Crystals of four elements: calculated transverse speed of sound, elastic constant C11 and elastic constant C44

We report the transverse speed of sound, elastic constant C11 and elastic constant C44 of 8 crystals of four elements, calculated at the PBEsol level with the unnamed code.

| crystal | transverse speed of sound (km/s) | C11 (GPa) | C44 (GPa) |
|---|---|---|---|
| Nb2Mo2CN3 (P3m1) | 5.20 | 606.3 | 258 |
| K2ZrRuO6 (Fm-3m) | 4.56 | 372.2 | 75 |
| MnNiC2O6 (R-3) | 3.70 | 253.3 | 49 |
| TaReMoP3 (P-6) | 3.58 | 352.9 | 187 |
| AlCuIrRu (P4mm) | 2.86 | 346.6 | 183 |
| MgHf2ZnO6 (R3) | 2.80 | 296.1 | 50 |
| AlAg2BS4 (I-4) | 2.34 | 115.6 | 23 |
| Zn5HgTe5S (P3m1) | 1.85 | 76.6 | 18 |

The transverse speed of sound ranges from 1.85 km/s for Zn5HgTe5S to 5.20 km/s for Nb2Mo2CN3. The elastic constant C11 and the transverse speed of sound broadly rise together: where the elastic constant C11 is higher, the transverse speed of sound is mostly higher. AlCuIrRu and MnNiC2O6 go against this trend: AlCuIrRu has the higher elastic constant C11 of the two (346.6 GPa against 253.3 GPa), yet its transverse speed of sound is lower (2.86 km/s against 3.70 km/s).